## Crystals that contain aluminium and their calculated density of states near the Fermi level and net spin moment per atom

For 14 crystals that contain aluminium, the density of states near the Fermi level and net spin moment per atom were computed at the LDA level with GPAW 26.7.0. The results are collected in the table. Structural relaxation was carried out in advance with PBEsol. Unlike the other values, the mean atomic mass follows from the chemical formula.

| crystal | DOS within 0.2 eV of the Fermi level (states/eV per atom) | net moment per atom (μB) | mean atomic mass (u) |
|---|---|---|---|
| AlFeRe2 (Pmmm) | 0.9 | 0.11 | 113.8 |
| AlFe2Ir (P4/mmm) | 1.4 | 0.33 | 82.7 |
| AlRu3 (Fm-3m) | 1.2 | 0.18 | 82.5 |
| AlCuRu (Imma) | 1.0 | 0.00 | 63.9 |
| CeAl2Ni (Cmcm) | 2.0 | 0.12 | 63.2 |
| AlCoRu (Cmcm) | 1.1 | 0.57 | 62.3 |
| MnAlGe (P4/nmm) | 0.6 | 0.56 | 51.5 |
| AlCo3 (Fm-3m) | 1.3 | 0.93 | 50.9 |
| AlNi3 (Cu3Au type) | 1.1 | 0.00 | 50.8 |
| MnAlCo2 (Heusler) | 0.5 | 1.00 | 49.9 |
| Al2CoNi3 (P4mm) | 1.0 | 0.01 | 48.2 |
| AlRuSb2O6 (C2/m) | 0.4 | 0.00 | 46.8 |
| MnAl2 (P4/mmm) | 0.8 | 0.24 | 36.3 |
| Mn2AlB2 (Cmmm) | 0.7 | 0.00 | 31.7 |

When the 4 crystals that contain cobalt are taken separately, their mean net spin moment per atom is 0.63 μB, against 0.15 μB for all others. No systematic connection is found between the net spin moment per atom and the mean atomic mass of the crystals listed.